### Work function and density of states near the Fermi level of films with (10-10) faces

Computed with PBEsol (GPAW 26.7.0): work function and density of states near the Fermi level for 8 films with (10-10) faces. The structures were relaxed with LDA beforehand.

<table>
<tr><th>crystal</th><th>crystal structure</th><th>film</th><th>work function (eV)</th><th>DOS within 0.2 eV of the Fermi level (states/eV per atom)</th></tr>
<tr><td>CoSn(10-10)</td><td>P6/mmm</td><td>6.0 Å</td><td>4.167</td><td>0.981</td></tr>
<tr><td>CoRe3(10-10)</td><td>P6_3/mmc</td><td>9.2 Å</td><td>4.818</td><td>0.856</td></tr>
<tr><td>MoP(10-10)</td><td>–</td><td>8 Å, P at the surface</td><td>4.837</td><td>0.657</td></tr>
<tr><td>Mo3P2C(10-10)</td><td>–</td><td>8 Å, C at the surface</td><td>4.316</td><td>0.625</td></tr>
<tr><td>CoAgSb2(10-10)</td><td>P-3m1</td><td>10.4 Å</td><td>4.509</td><td>0.623</td></tr>
<tr><td>Mo3AsP2(10-10)</td><td>–</td><td>8 Å, As at the surface</td><td>4.723</td><td>0.606</td></tr>
<tr><td>Hf2CN(10-10)</td><td>P-3m1</td><td>10.9 Å</td><td>3.437</td><td>0.487</td></tr>
<tr><td>TaMoN2(10-10)</td><td>P-3m1</td><td>9.9 Å</td><td>4.327</td><td>0.391</td></tr>
</table>

There is no clear relation between the work function and the density of states near the Fermi level in this table. Averaged over the 3 crystals that contain cobalt, the density of states near the Fermi level is 0.820 states/eV per atom, against 0.553 states/eV per atom for the rest.